Listed below are 9 hafnium-doped crystals together with their density of states near the Fermi level and substitution energy. All values were obtained from PBE calculations performed in GPAW.

```
crystal  crystal structure                      defect  DOS within 0.4 eV of the Fermi level (states/eV per atom)  substitution energy (eV)
WSi2                I4/mmm  Hf-doped, cell of 27 atoms                                                      0.206                     0.216
TiWSi2               P-6m2  Hf-doped, cell of 36 atoms                                                      0.531                    -0.493
ZrC              rock salt  Hf-doped, cell of 32 atoms                                                      0.156                    -0.070
CrH2              fluorite  Hf-doped, cell of 24 atoms                                                      0.544                    -1.528
TiNbSi2               Immm  Hf-doped, cell of 32 atoms                                                      0.541                     0.075
Ta2NbC2               R-3m  Hf-doped, cell of 35 atoms                                                      0.319                    -0.313
TaNbP2               P-6m2  Hf-doped, cell of 36 atoms                                                      0.300                    -0.153
La2Bi               I4/mmm  Hf-doped, cell of 30 atoms                                                      1.162                     2.196
TiSi                  Pnma  Hf-doped, cell of 32 atoms                                                      0.418                     0.075
```

The density of states near the Fermi level ranges from 0.156 states/eV per atom for Hf-doped ZrC to 1.162 states/eV per atom for Hf-doped La2Bi. The values of the density of states near the Fermi level and of the substitution energy appear unrelated across these crystals. Although their density of states near the Fermi level is almost equal, 0.544 states/eV per atom for Hf-doped CrH2 and 0.541 states/eV per atom for Hf-doped TiNbSi2, the substitution energy differs markedly: -1.528 eV against 0.075 eV. The defects are neutral, and their energies are for atoms exchanged with the pure elements.